For 9 films with (11-20) faces, the following table gives the ionisation energy, minimum direct gap and electron affinity. These values come from calculations with PBE+rVV10L, carried out in VASP. The structures used here were not relaxed with the same method but had been relaxed beforehand with PBEsol.

```
crystal	crystal structure	film	ionisation energy (eV)	minimum direct gap (eV)	electron affinity (eV)
InN(11-20)	wurtzite	7.1 Å	5.393	0.652	4.869
InAlN2(11-20)	P3m1	9.9 Å	5.341	1.022	4.319
SiC3(11-20)	R3m	5.6 Å	5.115	0.488	4.657
MgSnN2(11-20)	R3m	6.8 Å	5.100	0.424	4.680
Ge(11-20)	P6_3/mmc	6.0 Å, H-capped	4.969	2.238	3.062
BeGeAs2(11-20)	R3m	7.6 Å	4.965	0.658	4.742
PtTeS(11-20)	P3m1	3.8 Å	4.556	0.959	3.897
Pb2SeS(11-20)	P3m1	10.1 Å	4.397	1.420	2.977
ZrSiC2(11-20)	R3m	6.6 Å	3.683	0.890	2.941
```

The minimum direct gap ranges from 0.424 eV for MgSnN2(11-20) up to 2.238 eV for Ge(11-20), so these two crystals mark the smallest and the largest minimum direct gap in the table. If we order the crystals by electron affinity, we see that those with a larger electron affinity mostly have a smaller minimum direct gap, though not in every case. Compare InN(11-20) with MgSnN2(11-20): InN(11-20) has the larger electron affinity, 4.869 eV against 4.680 eV, while its minimum direct gap of 0.652 eV is larger than the 0.424 eV of MgSnN2(11-20). Likewise, InAlN2(11-20) has a larger electron affinity than ZrSiC2(11-20), at 4.319 eV compared with 2.941 eV, and yet the minimum direct gap of InAlN2(11-20) (1.022 eV) is larger than that of ZrSiC2(11-20) (0.890 eV).